Calculated values of the distance to the site's neighbours, substitution energy and change in volume per atom are reported for 20 silicon-doped crystals. VASP was used throughout, with r2SCAN as the method.

| crystal | crystal structure | defect | mean distance to neighbours (Å) | substitution energy (eV) | change in volume (%) |
|---|---|---|---|---|---|
| Ti4As3 | I-43d | Si-doped, cell of 28 atoms | 2.6226 | 0.6 | -0.4 |
| Pd2As | P-62m | Si-doped, cell of 27 atoms | 2.5303 | -0.9 | -0.6 |
| IrO2 | P4_2/mnm | Si-doped, cell of 24 atoms | 1.8260 | -4.9 | -3.2 |
| Al5BN6 | R3 | Si-doped, cell of 48 atoms | 1.7710 | 1.6 | 2.0 |
| InN | wurtzite | Si-doped, cell of 36 atoms | 2.4735 | 3.4 | 3.5 |
| AlIn2SbAs2 | P3m1 | Si-doped, cell of 24 atoms | 2.5853 | 1.9 | 0.2 |
| GaAlAs2 | P2/m | Si-doped, cell of 32 atoms | 2.4116 | 1.3 | -0.3 |
| B3AsP2 | Pmm2 | Si-doped, cell of 24 atoms | 2.2102 | 2.3 | 3.9 |
| Sc2Al | P6_3/mmc | Si-doped, cell of 36 atoms | 3.0491 | -0.5 | -0.9 |
| Y2CS | R-3m | Si-doped, cell of 28 atoms | 2.7368 | 0.8 | 3.3 |
| Al2CdS4 | I-4 | Si-doped, cell of 35 atoms | 2.1802 | 3.5 | 0.6 |
| AlBN2 | P3m1 | Si-doped, cell of 36 atoms | 1.7603 | 1.2 | 2.3 |
| Cu3AsS4 | P-43m | Si-doped, cell of 32 atoms | 2.1622 | -2.0 | -1.3 |
| B4PN3 | Cm | Si-doped, cell of 32 atoms | 1.7220 | 5.0 | 3.7 |
| Rb3As | P6_3/mmc | Si-doped, cell of 24 atoms | 3.8272 | 2.9 | 1.9 |
| Nb3Al | Pm-3n | Si-doped, cell of 32 atoms | 2.8356 | -0.8 | -0.6 |
| Al2PN | P3m1 | Si-doped, cell of 36 atoms | 2.3240 | 2.7 | 0.1 |
| Li2GaIr | F-43m | Si-doped, cell of 32 atoms | 2.5008 | -0.6 | -0.6 |
| AlGa5As4P2 | Pmm2 | Si-doped, cell of 24 atoms | 2.3396 | 1.7 | -0.5 |
| Al5B2As5P2 | R3m | Si-doped, cell of 42 atoms | 2.3434 | 1.8 | -0.6 |

The change in volume per atom does not vary in any systematic way with the distance to the site's neighbours for these crystals. A mean distance to the site's neighbours of 1.9614 Å is obtained for the 5 crystals that contain boron, and one of 2.5603 Å for the remaining crystals. The largest distance to the site's neighbours in the table is found for Si-doped Rb3As (3.8272 Å), and the smallest for Si-doped B4PN3 (1.7220 Å).

Only neutral defects are treated here. Their energies are referenced to the pure elements, with which atoms are exchanged.